## Mean nearest-neighbour distance, surface energy and density of states near the Fermi level for films with (0001) faces

We calculated the mean nearest-neighbour distance, surface energy and density of states near the Fermi level for 12 films with (0001) faces with PBEsol in the unnamed plane-wave code, and the results are listed below.

\begin{tabular}{lrrrrr}
\hline
crystal & crystal structure & film & mean nearest-neighbour distance (Å) & surface energy (J/m²) & DOS within 0.2 eV of the Fermi level (states/eV per atom) \\
\hline
Mg3Sn(0001) & P6\_3/mmc & 10.3 Å & 3.0997 & 0.5 & 0.361 \\
Al2Sn(0001) & P6\_222 & 13.0 Å & 2.8732 & 0.6 & 0.471 \\
Ag2Au7(0001) & P-31m & 14.2 Å & 2.8647 & 0.9 & 0.280 \\
Ag(0001) & P6\_3/mmc & 7.1 Å & 2.8536 & 1.0 & 0.300 \\
PaPt3(0001) & P6\_3/mmc & 7.5 Å & 2.8286 & 1.5 & 0.970 \\
Ti4Al3(0001) & P6\_3/m & 11.2 Å & 2.7134 & 1.9 & 1.017 \\
Zr4HfSe10(0001) & R-3m & 15.0 Å & 2.6668 & 0.7 & 0.296 \\
Cu3Sn(0001) & P6\_3/mmc & 8.5 Å & 2.5966 & 1.1 & 0.283 \\
InNi3(0001) & P6\_3/mmc & 8.3 Å & 2.4997 & 1.8 & 1.194 \\
Pt2Si3(0001) & P6\_3/mmc & 18.1 Å & 2.4366 & 1.3 & 0.305 \\
InCu3O2(0001) & R-3m & 16.2 Å & 1.9220 & 0.2 & 0.051 \\
Fe2O3(0001) & R-3c & 8.8 Å & 1.8335 & 1.5 & 0.772 \\
\hline
\end{tabular}

The surface energy runs from 0.2 J/m² for InCu3O2(0001) up to 1.9 J/m² for Ti4Al3(0001). There is a tendency here: a higher density of states near the Fermi level usually goes along with a higher surface energy. Here is one case that does not fit: the density of states near the Fermi level is 0.361 states/eV per atom for Mg3Sn(0001) and 0.283 states/eV per atom for Cu3Sn(0001), while the surface energy is 0.5 J/m² for Mg3Sn(0001) and 1.1 J/m² for Cu3Sn(0001), so Mg3Sn(0001) has the lower surface energy of the two. If you take only the 3 crystals that contain tin, their surface energy averages 0.7 J/m², compared with 1.2 J/m² for the rest.